**Calculated maximum atomic spin moment, defect formation energy and maximum gap near the Fermi level of point defects in crystals that contain chlorine**

The following 10 point defects in crystals that contain chlorine were calculated with PBE+D3(BJ) in VASP, and the table gives their maximum atomic spin moment, defect formation energy and maximum gap near the Fermi level.

\begin{tabular}{lrrrrr}
\hline
crystal & crystal structure & defect & max. spin moment of an atom (μB) & defect formation energy (eV) & max. gap near the Fermi level (eV) \\
\hline
NbSbI4Cl4 & Imm2 & Nb-on-I antisite (1-fold site), cell of 30 atoms & 0.67 & 1.56 & 0.27 \\
MgCl2 & CdI2 type & Cl vacancy, cell of 26 atoms & 0.03 & 1.67 & 3.22 \\
BiSCl & Pnma & Cl interstitial, cell of 25 atoms & 0.23 & 1.50 & 1.55 \\
Mg3Cl5F & P3m1 & Cl interstitial, cell of 37 atoms & 0.41 & 1.25 & 3.58 \\
Pb2I3Cl & P3m1 & I vacancy (site 4 of 6), cell of 35 atoms & 0.09 & 2.70 & 1.15 \\
HfTiCl8 & P2 & Cl vacancy (site 4 of 4), cell of 29 atoms & 0.59 & 2.88 & 2.38 \\
ScCl3 & R-3 & Sc vacancy, +1.5\% biaxial strain in the (0001) plane, cell of 31 atoms & 0.39 & 2.41 & 2.53 \\
HfNCl & R-3m & Hf vacancy, +1.6\% biaxial strain in the (0001) plane, cell of 23 atoms & 0.35 & 12.04 & 2.14 \\
Ta2Br5Cl3 & Cm & Br vacancy (site 2 of 3), cell of 29 atoms & 0.28 & 2.34 & 0.79 \\
NbS2Cl2 & C2/m & S-on-Cl antisite, cell of 30 atoms & 0.34 & 1.59 & 0.80 \\
\hline
\end{tabular}

In this table the maximum gap near the Fermi level is largest for the Cl interstitial in Mg3Cl5F and smallest for the Nb-on-I antisite in NbSbI4Cl4, with values of 3.58 eV and 0.27 eV. Within this set, the maximum gap near the Fermi level does not follow the maximum atomic spin moment in any evident way.

The defects are neutral. Their energies refer to atoms exchanged with the pure elements.